### Calculated maximum shift of a host atom, outward shift of the neighbours and defect formation energy for point defects in crystals that contain tellurium

For 7 point defects in crystals that contain tellurium, the table gives the maximum shift of a host atom, outward shift of the neighbours and defect formation energy as calculated with PBEsol in VASP.

```
crystal     crystal structure                                             defect  max. shift of a host atom (Å)  mean outward shift of neighbours (Å)  defect formation energy (eV)
Cd4TeSeS2                Amm2                Cd-on-Te antisite, cell of 32 atoms                            0.7                                -0.059                         2.705
HgCdTe2                  P3m1                       Cd vacancy, cell of 35 atoms                            0.3                                -0.297                         2.095
PdPtTe2                 P-3m1                Te-on-Pt antisite, cell of 36 atoms                            0.2                                 0.152                         1.873
InAgTeS                   R3m                 Ag-on-S antisite, cell of 28 atoms                            0.2                                 0.060                         1.567
Zn2BeHgTe4                 Pm                       Be vacancy, cell of 31 atoms                            0.2                                -0.021                         1.460
PtSnTe2S2                  Cm  Sn-on-Te antisite (site 1 of 3), cell of 24 atoms                            0.3                                -0.015                         0.245
In2TeSe                  R-3m                Se-on-Te antisite, cell of 28 atoms                            0.1                                -0.101                        -0.278
```

The largest outward shift of the neighbours belongs to the Te-on-Pt antisite in PdPtTe2 at 0.152 Å, the smallest outward shift of the neighbours to the Cd vacancy in HgCdTe2 at -0.297 Å. The maximum shift of a host atom says little about the outward shift of the neighbours in this set of crystals.

Each defect is neutral, and its energy counts atoms as exchanged with the pure elements.